Table of electron affinity, ionisation energy and band gap for films with (110) faces

For 20 films with (110) faces, the table gives electron affinity, ionisation energy and band gap as calculated with LAK in VASP. The crystal structures come from an earlier relaxation with PBEsol.

| crystal | crystal structure | film | electron affinity (eV) | ionisation energy (eV) | band gap (eV) |
|---|---|---|---|---|---|
| Na2PS3(110) | C2/m | 16.7 Å | 1.861 | 5.34 | 3.48 |
| BP(110) | – | 10 Å, P at the surface | 4.945 | 5.90 | 0.95 |
| SiSn(110) | zinc blende | 12.7 Å, H-capped | 3.177 | 4.71 | 1.54 |
| SiGe(110) | zinc blende | 9.8 Å, H-capped | 3.102 | 4.77 | 1.67 |
| TiC(110) | zinc blende | 8.3 Å | 3.307 | 3.65 | 0.35 |
| AlN(110) | rock salt | 15.7 Å | 3.020 | 4.70 | 1.68 |
| Si4AsN3O2(110) | – | 9 Å, As at the surface | 4.578 | 5.69 | 1.11 |
| AlSb(110) | zinc blende | 19.6 Å | 3.995 | 5.00 | 1.00 |
| RbCl(110) | CsCl type | 13.7 Å | 0.718 | 5.87 | 5.15 |
| NaC(110) | I4_1/acd | 7.1 Å | 1.519 | 5.23 | 3.72 |
| LiI(110) | rock salt | 8.4 Å | 1.873 | 6.13 | 4.26 |
| ScInN2(110) | P4/mmm | 9.1 Å | 3.281 | 3.92 | 0.64 |
| Ta2O5(110) | Cmmm | 11.1 Å | 3.752 | 6.83 | 3.08 |
| KH(110) | rock salt | 7.9 Å | 0.657 | 3.65 | 3.00 |
| MgV2O6(110) | C2/m | 6.5 Å | 4.888 | 7.89 | 3.00 |
| BAs(110) | zinc blende | 6.8 Å | 4.651 | 5.53 | 0.88 |
| TiSiO4(110) | Imm2 | 4.9 Å | 5.650 | 6.39 | 0.74 |
| MgO(110) | rock salt | 10.4 Å | 2.396 | 4.92 | 2.52 |
| BeTe(110) | zinc blende | 9.9 Å | 3.300 | 5.41 | 2.11 |
| CaTe(110) | rock salt | 6.7 Å | 2.938 | 4.13 | 1.19 |

- Crystals with a larger electron affinity mostly have a smaller band gap.
- Against this tendency, Ta2O5(110) has a larger electron affinity than CaTe(110) (3.752 eV against 2.938 eV) and yet a larger band gap (3.08 eV against 1.19 eV).
- Averaged over the 5 crystals that contain oxygen, the electron affinity is 4.253 eV, against 2.823 eV for the others.